Here we look at 8 point defects in crystals that contain molybdenum. Their maximum shift of a host atom, defect formation energy and maximum gap near the Fermi level were calculated in GPAW 26.7.0 with PBE+D3(BJ), and the table below shows the results.

| crystal | crystal structure | defect | max. shift of a host atom (Å) | defect formation energy (eV) | max. gap near the Fermi level (eV) |
|---|---|---|---|---|---|
| WMo3Te2Se3S3 | Pm | Te vacancy (next to 1 Mo and 2 W), cell of 23 atoms | 0.1 | 2.36 | 0.45 |
| W3MoSe6S2 | P3m1 | Se vacancy (site 3 of 6), cell of 35 atoms | 0.1 | 3.01 | 0.42 |
| W3MoSe8 | P-6m2 | Se vacancy (site 2 of 4), cell of 35 atoms | 0.1 | 3.18 | 0.68 |
| W2Mo2SeS7 | Cm | S vacancy (site 1 of 7), cell of 23 atoms | 0.1 | 3.43 | 0.48 |
| Mo4Se3S5 | Pm | H interstitial, cell of 25 atoms | 0.1 | 1.23 | 0.44 |
| Mo2SeS3 | P3m1 | Se vacancy, cell of 23 atoms | 0.1 | 2.76 | 0.21 |
| W3MoSeS7 | P3m1 | S vacancy (site 7 of 7), cell of 47 atoms | 0.0 | 3.37 | 0.22 |
| WMoSe4 | Pmma | Mo-on-W antisite, cell of 24 atoms | 0.0 | −0.36 | 0.76 |

The defect formation energy and the maximum gap near the Fermi level do not appear to be related in any clear way for these crystals.

In what follows the defects are neutral, and the energies assume that atoms are exchanged with the pure elements.